### Table of volume per atom, density and minimum optical phonon frequency for crystals of space group I4_1/amd that contain oxygen

Using SevenNet 0.13.0 with SevenNet-l3i5, we computed volume per atom, density and minimum optical phonon frequency for 9 crystals of space group I4_1/amd that contain oxygen. The values follow. Unlike the other columns, the mean atomic mass follows from the formula alone.

| crystal | volume per atom (Å³) | density (g/cm³) | min. optical phonon at Γ (cm⁻¹) | mean atomic mass (u) |
|---|---|---|---|---|
| TiO2 | 11.7 | 3.77 | 102.69 | 27 |
| Cu2SiO4 | 11.1 | 4.69 | 85.90 | 31 |
| CeNO4 | 12.0 | 5.04 | 91.56 | 36 |
| BiNO4 | 12.7 | 6.24 | -181.66 | 48 |
| ZnCuO2 | 9.8 | 6.80 | 119.38 | 40 |
| HfSiO4 | 11.0 | 6.82 | 137.87 | 45 |
| Cu2PbO2 | 15.7 | 7.76 | -176.60 | 73 |
| TaBO4 | 9.1 | 7.80 | 154.37 | 43 |
| HfO2 | 14.2 | 8.23 | 111.76 | 70 |

The density spans from 3.77 g/cm³ for TiO2 to 8.23 g/cm³ for HfO2. A higher density mostly goes with a higher mean atomic mass. Compared with BiNO4, TaBO4 has a higher density (7.80 g/cm³, 6.24 g/cm³) and still a lower mean atomic mass (43 u, 48 u). Although the atoms of BiNO4 are heavier, BiNO4 is the less dense of the two. Its volume per atom, 12.7 Å³, exceeds that of TaBO4, 9.1 Å³, and this accounts for the difference.

The table reports imaginary frequencies as negative numbers. Where they occur, the structure is not stable in this form.